Here are 9 films that contain platinum, each with its maximum atomic spin moment, surface energy and density of states near the Fermi level as calculated using PBE in SIESTA 5.4.2.

```
crystal,crystal structure,film,max. spin moment of an atom (μB),surface energy (J/m²),DOS within 0.2 eV of the Fermi level (states/eV per atom)
FeNiPtMo(110),P4mm,5.7 Å,3.10,2.56,0.99
FeNiPt(100),Imm2,6.7 Å,3.22,2.30,0.91
CoPt(11-20),R-3m,8.1 Å,2.09,2.18,1.27
Fe2PdPt(110),P4/mmm,5.8 Å,3.29,2.15,0.92
Fe2NiPt3(001),P2/m,13.2 Å,3.18,2.06,1.02
FeNi2Pt(110),Pmmm,6.4 Å,3.07,1.97,1.01
TiAl2CoPt2(010),Amm2,5.8 Å,0.88,1.93,0.76
CoNiPt2(110),Pmmm,8.7 Å,2.01,1.91,1.26
Ni2PdPt(110),Pmmm,6.5 Å,0.94,1.86,1.68
```

The maximum atomic spin moment and the surface energy move together for most of these crystals, a larger maximum atomic spin moment generally coming with a higher surface energy. One pair that breaks the pattern is Fe2PdPt(110) and FeNiPtMo(110). Although Fe2PdPt(110) has a larger maximum atomic spin moment (3.29 μB, compared with 3.10 μB for FeNiPtMo(110)), its surface energy is lower (2.15 J/m², compared with 2.56 J/m²). Fe2PdPt(110) has the largest maximum atomic spin moment in the table, 3.29 μB, and TiAl2CoPt2(010) the smallest maximum atomic spin moment, 0.88 μB.